The table below collects the work function, mean nearest-neighbour distance and density of states near the Fermi level for 11 sheets that contain zirconium. Every value comes from a PBE calculation carried out in GPAW 26.7.0.

| crystal | work function (eV) | mean nearest-neighbour distance (Å) | DOS within 0.2 eV of the Fermi level (states/eV per atom) |
|---|---|---|---|
| ZrTaMoTe6 | 4.64 | 2.792 | 0.598 |
| ZrTiWS6 | 5.51 | 2.451 | 0.596 |
| ZrVS4 | 5.89 | 2.421 | 0.531 |
| ZrVSe2S2 | 5.62 | 2.488 | 0.518 |
| ZrTaMoSe6 | 5.00 | 2.606 | 0.512 |
| ZrTiV2S8 | 5.82 | 2.407 | 0.501 |
| ZrTiMoS6 | 5.69 | 2.458 | 0.486 |
| ZrTiPTe2 | 4.98 | 2.667 | 0.459 |
| ZrTiTaS6 | 5.42 | 2.475 | 0.450 |
| ZrHfP2Br2 | 5.07 | 2.619 | 0.247 |
| ZrHfTiSe6 | 5.26 | 2.628 | 0.184 |

The mean nearest-neighbour distance ranges from 2.407 Å for ZrTiV2S8 up to 2.792 Å for ZrTaMoTe6. The work functions and mean nearest-neighbour distances in the table broadly move in opposite directions, so that a crystal with a larger work function usually has a smaller mean nearest-neighbour distance. An example that runs the other way is ZrHfTiSe6, whose work function of 5.26 eV is larger than the 5.00 eV of ZrTaMoSe6, while its mean nearest-neighbour distance, 2.628 Å, is larger than the 2.606 Å found for ZrTaMoSe6.